Data on density, maximum zone-centre phonon frequency without LO shift and minimum optical phonon frequency for crystals that contain thorium

Calculations with SevenNet-0 in SevenNet gave the density, maximum zone-centre phonon frequency without LO shift and minimum optical phonon frequency shown here for 10 crystals that contain thorium.

| crystal | structure | density (g/cm³) | max. phonon at Γ, no LO shift (cm⁻¹) | min. optical phonon at Γ (cm⁻¹) |
|---|---|---|---|---|
| ThRh3 | Cu3Au type | 12.7 | 164.56 | 85.5 |
| ThNi2 | cubic Laves | 11.9 | 202.68 | 72.8 |
| Th2Cu | I4/mcm | 11.4 | 116.41 | 48.7 |
| Th2Ag | I4/mcm | 11.2 | 134.03 | 43.5 |
| Th2Al | I4/mcm | 9.6 | 314.10 | 48.3 |
| ThSbSe | P4/nmm | 8.9 | 134.86 | 39.7 |
| Th2SbPTe2 | P-4m2 | 8.6 | 211.05 | −95.6 |
| ThSe2 | Pnma | 8.4 | 182.27 | 34.6 |
| ThS2 | Pnma | 7.2 | 305.54 | 33.0 |
| ThKCuS3 | Cmcm | 4.7 | 305.24 | 37.1 |

The table shows a tendency for the minimum optical phonon frequency to be higher in crystals whose density is higher. Against the trend, Th2SbPTe2, although its density (8.6 g/cm³) is higher than that of ThKCuS3 (4.7 g/cm³), has a minimum optical phonon frequency of −95.6 cm⁻¹, which is lower than the 37.1 cm⁻¹ of ThKCuS3.

In the phonon frequencies listed here, a negative value represents an imaginary frequency, and an imaginary frequency means the structure is unstable in the given form.